Table of band gaps for crystals that contain lead

The table lists the band gaps of 10 crystals that contain lead, calculated with PW91 in SIESTA. Structural relaxation had been carried out beforehand with LDA. The mean atomic mass column is obtained from the formula, not from the calculations. Bear in mind that PW91 usually gives band gaps below the measured values.

| crystal | structure | mean atomic mass (u) | band gap (eV) |
|---|---|---|---|
| CdPbPF | P-6m2 | 92.4 | 0.0 |
| BaRu2PbO6 | Imm2 | 64.3 | 0.0 |
| Be2Ge2Pb | P4/nmm | 74.1 | 0.0 |
| Si4GePbN8 | R3m | 36.0 | 1.0 |
| Cd3PbSe4 | Cm | 107.5 | 1.2 |
| ZrTi2Pb3O9 | P4mm | 63.5 | 1.6 |
| TiPbBi2O6 | R3 | 76.9 | 1.9 |
| SnPbBi2O6 | R3 | 84.0 | 2.1 |
| HfPbBi2O6 | R3 | 90.0 | 2.1 |
| ZrPbBi2O6 | R3 | 81.2 | 2.1 |

The mean band gap is 2.0 eV over the 4 crystals that contain bismuth and 0.6 eV over the remainder. No clear link between the band gap and the mean atomic mass can be seen here.